## Table of calculated electron affinity, ionisation energy and band gap for films that contain phosphorus

For 14 films that contain phosphorus, the electron affinity, ionisation energy and band gap given in the table were obtained from PBE+D4 calculations performed with CP2K. All calculations were carried out on structures that had been relaxed beforehand using PBE.

| crystal | crystal structure | film | electron affinity (eV) | ionisation energy (eV) | band gap (eV) |
|---|---|---|---|---|---|
| AlGaPN(11-20) | R3m | 8.7 Å | 4.399 | 4.659 | 0.3 |
| Al5As3P2(11-20) | R3m | 6.0 Å | 5.004 | 5.335 | 0.3 |
| Ga5As2P3(100) | I-4m2 | 5.9 Å | 4.878 | 5.242 | 0.4 |
| In2AsP(11-20) | R3m | 6.4 Å | 4.373 | 5.013 | 0.6 |
| BaMg2P2(11-20) | P-3m1 | 6.6 Å | 3.120 | 3.861 | 0.7 |
| GaBPN(11-20) | R3m | 8.0 Å | 4.314 | 5.173 | 0.9 |
| Al8BiSbAs4P2(11-20) | – | 8 Å, Bi at the surface | 4.153 | 5.087 | 0.9 |
| Al4SbAsP2(010) | Cm | 8.1 Å | 4.300 | 5.448 | 1.1 |
| Al2InAs2P(100) | Imm2 | 8.2 Å | 4.122 | 5.390 | 1.3 |
| Ga2InAsP2(100) | Imm2 | 8.1 Å | 3.922 | 5.193 | 1.3 |
| Al9As2PN6(100) | – | 10 Å, P at the surface | 3.969 | 5.266 | 1.3 |
| AlGa4P5(100) | Imm2 | 3.9 Å | 3.816 | 5.868 | 2.1 |
| Al4InAs2P3(010) | Cm | 4.0 Å | 3.828 | 5.911 | 2.1 |
| Al4GaP5(11-20) | R3m | 3.9 Å | 3.963 | 6.231 | 2.3 |

The electron affinity is largest for Al5As3P2(11-20) (5.004 eV) and smallest for BaMg2P2(11-20) (3.120 eV). The electron affinity tends to decrease as the band gap increases, so that crystals whose band gap is larger mostly show a smaller electron affinity. For Al2InAs2P(100) and BaMg2P2(11-20) the tendency does not hold. With 1.3 eV, the band gap of Al2InAs2P(100) is larger than the 0.7 eV of BaMg2P2(11-20), yet its electron affinity, 4.122 eV, is larger than 3.120 eV.